Calculated change in volume per atom and distance to the site's neighbours for tantalum-doped crystals

The table lists the change in volume per atom and distance to the site's neighbours of 8 tantalum-doped crystals, calculated with r2SCAN in the unnamed code.

| crystal | crystal structure | defect | change in volume (%) | mean distance to neighbours (Å) |
|---|---|---|---|---|
| HfAl2 | P6_3/mmc | Ta-doped, cell of 36 atoms | −0.8 | 3.085 |
| Hf5Ge3 | P6_3/mcm | Ta-doped, cell of 32 atoms | −0.7 | 3.182 |
| HfOs2 | P6_3/mmc | Ta-doped, cell of 36 atoms | −0.4 | 3.053 |
| Zr3HfO8 | I-42m | Ta-doped, cell of 48 atoms | −0.3 | 1.999 |
| SrMoO4 | I4_1/a | Ta-doped, cell of 24 atoms | 0.2 | 1.861 |
| Rh3W | P6_3/mmc | Ta-doped, cell of 24 atoms | 0.4 | 2.728 |
| ZrCoF6 | Fm-3m | Ta-doped, cell of 32 atoms | 0.7 | 1.906 |
| WO3 | Pmmn | Ta-doped, −1% biaxial strain in the (100) plane, cell of 32 atoms | 0.9 | 1.962 |

The distance to the site's neighbours is largest for Ta-doped Hf5Ge3 (3.182 Å) and smallest for Ta-doped SrMoO4 (1.861 Å). A larger change in volume per atom is, in most cases, accompanied by a smaller distance to the site's neighbours. Compared with Ta-doped SrMoO4, Ta-doped WO3 has a larger change in volume per atom (0.9 % against 0.2 %) but a larger distance to the site's neighbours (1.962 Å against 1.861 Å), contrary to the trend.